We calculate formation energy, density and mean nearest-neighbour distance for 9 crystals that contain vanadium with RPBE, running the unnamed code, and list the results below. The column of mean atomic mass comes from the chemical formula alone.

\begin{tabular}{lrrrr}
\hline
crystal & formation energy (eV/atom) & density (g/cm³) & mean nearest-neighbour distance (Å) & mean atomic mass (u) \\
\hline
VMnZn (Ama2) & 0.1244 & 7.1 & 2.334 & 57.1 \\
HfV2 (cubic Laves) & 0.0365 & 9.3 & 2.760 & 93.5 \\
NbV2B2C (P-3m1) & -0.4621 & 6.0 & 2.168 & 38.1 \\
VBC2 (P6\_3mc) & 0.3567 & 3.9 & 1.746 & 21.4 \\
TaV2 (cubic Laves) & -0.1119 & 10.2 & 2.685 & 94.3 \\
NbV2BC2 (P3m1) & -0.4629 & 6.2 & 2.145 & 38.3 \\
NbV2C3 (P-3m1) & -0.4901 & 6.4 & 2.134 & 38.5 \\
ZrV2 (cubic Laves) & 0.0443 & 6.3 & 2.771 & 64.4 \\
NbV2B3 (P-3m1) & -0.4617 & 5.8 & 2.194 & 37.9 \\
\hline
\end{tabular}

TaV2 has the highest density in the table, at 10.2 g/cm³, and VBC2 the lowest, at 3.9 g/cm³. The table shows the density mostly following the mean atomic mass: higher mean atomic mass, higher density. ZrV2 and VMnZn do not fit the tendency. With the higher mean atomic mass (64.4 u against 57.1 u), ZrV2 still has the lower density (6.3 g/cm³ against 7.1 g/cm³). The comparison of ZrV2 and VMnZn follows from the volumes. The atoms of ZrV2 occupy 16.960 Å³ each, those of VMnZn only 13.425 Å³. With density given by mean atomic mass over volume per atom, ZrV2 ends up less dense even though its atoms are heavier.

Densities from RPBE usually run slightly low, because the method gives volumes slightly larger than measured.